For 9 crystals of space group P1 we have calculated the formation energy, longitudinal speed of sound, transverse speed of sound and shear modulus with PET-OMat-S+D3(BJ), using UPET, and the results are collected in the following table.

```
crystal       formation energy (eV/atom)  longitudinal speed of sound (km/s)  transverse speed of sound (km/s)  shear modulus (GPa)
Zr3Si6Ge3N16                     -0.9660                                7.68                             4.105                71.42
YAlIn2N4                         -0.7644                                5.99                             3.002                51.03
Mg3ZnTeSe3                       -0.9738                                4.16                             1.979                15.35
Mg5Zn3Te2Se6                     -0.9050                                4.13                             1.987                16.37
Mg3Zn5Te2Se6                     -0.7599                                4.09                             2.042                19.30
GaIn3S6                          -0.6614                                3.62                             2.086                17.71
Ga2TeSe2                         -0.4653                                3.39                             2.005                21.26
Ga4Te5Se                         -0.3246                                3.10                             1.804                17.98
Te7Se5                           -0.0037                                2.84                             1.509                13.93
```

In most cases, a crystal with a higher longitudinal speed of sound has a lower formation energy, though this should be read as a tendency rather than a strict rule. Zr3Si6Ge3N16 is one case that doesn't fit. Its longitudinal speed of sound of 7.68 km/s is higher than the 4.16 km/s of Mg3ZnTeSe3. Its formation energy of -0.9660 eV/atom is higher than the -0.9738 eV/atom of Mg3ZnTeSe3. For the 3 crystals that contain zinc, the mean formation energy is -0.8796 eV/atom, and for all the others it is -0.5309 eV/atom.